Using VASP 6.6.1 with AM05, the volume per atom and density were calculated for 11 crystals that contain nitrogen, and the results are collected in the table below. The column with the mean atomic mass follows from the formula alone and is not a calculated result.

```
crystal   structure  volume per atom (Å³)  mean atomic mass (u)  density (g/cm³)
HfN       NiAs type                  11.7                 96.25             13.6
InTlN2           Cm                  16.5                 86.80              8.8
WMoN2        P4/mmm                   9.9                 76.95             12.9
La3YN4        Pm-3m                  17.2                 70.21              6.8
TiTaCN          R3m                  10.2                 63.71             10.4
ZrMoCN          R3m                  11.0                 53.30              8.0
YSc2InN4       Cmmm                  12.4                 43.71              5.9
Ti4CN3        Pm-3m                   9.4                 30.69              5.4
AlN        wurtzite                  10.5                 20.49              3.3
B2PN            R3m                   8.7                 16.65              3.2
BC2N           Pmm2                   5.8                 12.21              3.5
```

HfN has the highest density in the table (13.6 g/cm³), while the lowest density belongs to B2PN (3.2 g/cm³). On the whole, the mean atomic mass tends to be higher where the density is higher. WMoN2 departs from this tendency: its density is higher than that of InTlN2 (12.9 g/cm³ against 8.8 g/cm³), yet its mean atomic mass is lower (76.95 u against 86.80 u). Although the atoms of InTlN2 are heavier, it is the less dense of the two because they take up more room, with a volume per atom of 16.5 Å³ compared with 9.9 Å³ for WMoN2. Density is the mean atomic mass divided by the volume per atom, so the larger volume explains the result.